Density of states near the Fermi level and work function of films with (100) faces

The table holds calculated density of states near the Fermi level and work function. It covers 8 films with (100) faces. The calculations used optPBE-vdW in VASP. A relaxation with r2SCAN preceded these calculations.

```
crystal        crystal structure   film  DOS within 0.2 eV of the Fermi level (states/eV per atom)  work function (eV)
Ba2Cu3O5(100)               Cmmm  5.9 Å                                                      0.334                3.79
BaPt4Si4(100)               I4/m  8.4 Å                                                      0.347                4.36
LaTiO3(100)                 Pnma  5.6 Å                                                      0.553                2.93
GaNi7P2(100)              I4/mmm  5.4 Å                                                      0.605                4.81
BaAg2Ge2(100)             I4/mmm  4.6 Å                                                      0.674                3.57
Sc5GeTe4(100)               I4/m  9.1 Å                                                      0.695                3.52
Nb5W2(100)                I4/mmm  4.8 Å                                                      0.920                3.78
WMo8(100)                 I4/mmm  9.4 Å                                                      0.966                4.11
```

WMo8(100) has the highest density of states near the Fermi level in the table, 0.966 states/eV per atom. Ba2Cu3O5(100) has the lowest density of states near the Fermi level, 0.334 states/eV per atom. No consistent relation between the work function and the density of states near the Fermi level appears in this set.

Same work function, nearly: 3.79 eV for Ba2Cu3O5(100), 3.78 eV for Nb5W2(100). The density of states near the Fermi level, however, is 0.334 states/eV per atom and 0.920 states/eV per atom. Split the table. The 3 crystals that contain barium average 0.452 states/eV per atom in density of states near the Fermi level. The others average 0.748 states/eV per atom.